### Computed mean nearest-neighbour distance and transverse speed of sound for crystals of two elements

Each of the 13 crystals of two elements in the table was calculated with PBEsol using VASP 6.6.1, and the columns give their mean nearest-neighbour distance and transverse speed of sound.

| crystal | mean nearest-neighbour distance (Å) | transverse speed of sound (km/s) |
|---|---|---|
| TaB2 (P6_3/mmc) | 1.952 | 4.576 |
| KC (Immm) | 2.119 | 2.111 |
| HfC (rock salt) | 2.303 | 3.830 |
| Si7Sn (P-4m2) | 2.391 | 4.202 |
| SiGe5 (I-4m2) | 2.429 | 3.268 |
| Mn3Ga (Fm-3m) | 2.446 | 3.147 |
| VCr (CsCl type) | 2.492 | 2.889 |
| CoIr (P4/mmm) | 2.563 | 3.317 |
| ZnSe (rock salt) | 2.638 | 2.427 |
| InCo (CsCl type) | 2.664 | 2.358 |
| YNi3 (Cu3Au type) | 2.683 | 2.712 |
| CePt (CsCl type) | 3.036 | 1.004 |
| SrPb3 (Cu3Au type) | 3.493 | 1.557 |

The transverse speed of sound and the mean nearest-neighbour distance run roughly against each other: a higher transverse speed of sound usually comes with a smaller mean nearest-neighbour distance. An exception is found in CoIr and KC, where the crystal with the higher transverse speed of sound, CoIr (3.317 km/s against 2.111 km/s), has the larger mean nearest-neighbour distance, 2.563 Å against 2.119 Å. Of the crystals listed, SrPb3 has the largest mean nearest-neighbour distance, 3.493 Å, and TaB2 the smallest, 1.952 Å.